### Longitudinal speed of sound, bulk modulus and volume per atom of crystals that contain yttrium

The table holds calculated longitudinal speed of sound, bulk modulus and volume per atom for 14 crystals that contain yttrium. The method was MACE-MPA-0, and the program was MACE. These calculations do not show whether all of these crystals can be made. Some exist only on paper.

```
crystal	structure	longitudinal speed of sound (km/s)	bulk modulus (GPa)	volume per atom (Å³)
LuYAl2O6	Pm	6.8	170.7	11.73
YSc5N6	Pmmm	9.2	181.0	12.11
CsRbCa2Y2Te6	Amm2	2.5	15.8	40.71
YTaW4	F-43m	4.6	222.3	18.69
Y2ZnO4	R3m	6.1	121.8	14.90
Y2AlInO6	R3	6.8	158.4	12.73
CsCaYTe3	Cmcm	2.5	16.2	41.56
Y2ScCu3O6	C2/m	6.0	118.0	14.94
YAl3N4	Cmmm	9.3	218.7	10.13
YInCu2O4	C2/m	5.4	113.2	15.19
Y2InCu3O6	C2/m	5.5	111.9	15.46
YZnNi4	Cmmm	5.3	129.6	14.14
Y4PIO4	C2/m	5.0	81.3	18.71
YTiSO2	P4/mmm	6.6	130.9	14.65
```

Sort the crystals by bulk modulus. The volume per atom then mostly falls. So a higher bulk modulus tends to mean a smaller volume per atom. Compare YTaW4 and YZnNi4. The bulk modulus is higher for YTaW4, 222.3 GPa against 129.6 GPa. Still, the volume per atom of YTaW4 is larger, 18.69 Å³ against 14.14 Å³. YTaW4 has the highest bulk modulus in the table, 222.3 GPa. The lowest bulk modulus belongs to CsRbCa2Y2Te6, with 15.8 GPa. The mean bulk modulus is 182.6 GPa for the 3 crystals that contain aluminium. For the others it is 112.9 GPa.